**Crystals that contain germanium: density, formation energy and mean nearest-neighbour distance**

The table lists the density, formation energy and mean nearest-neighbour distance of 7 crystals that contain germanium, calculated with PBEsol in GPAW.

```
crystal     structure  density (g/cm³)  formation energy (eV/atom)  mean nearest-neighbour distance (Å)
Ge2SnTeSe2       Imm2            6.150                     -0.2428                               2.7642
Ge5SnPb4         Imm2            7.066                      0.2182                               2.6999
CuGe2            Fmmm            7.373                      0.0933                               2.5967
Ge3Sn          Pmn2_1            5.455                      0.0426                               2.4998
Si4Ge7Sn         P3m1            4.489                      0.0674                               2.4341
SnGeSiC            Cm            5.352                      0.3673                               2.0938
Si8GeC7            Pm            3.471                     -0.0032                               1.9123
```

The mean nearest-neighbour distance is largest for Ge2SnTeSe2 and smallest for Si8GeC7, at 2.7642 Å and 1.9123 Å. As a rule, the mean nearest-neighbour distance is larger where the density is higher. Against this, CuGe2 has a higher density than Ge2SnTeSe2 (7.373 g/cm³ against 6.150 g/cm³) but a smaller mean nearest-neighbour distance (2.5967 Å against 2.7642 Å).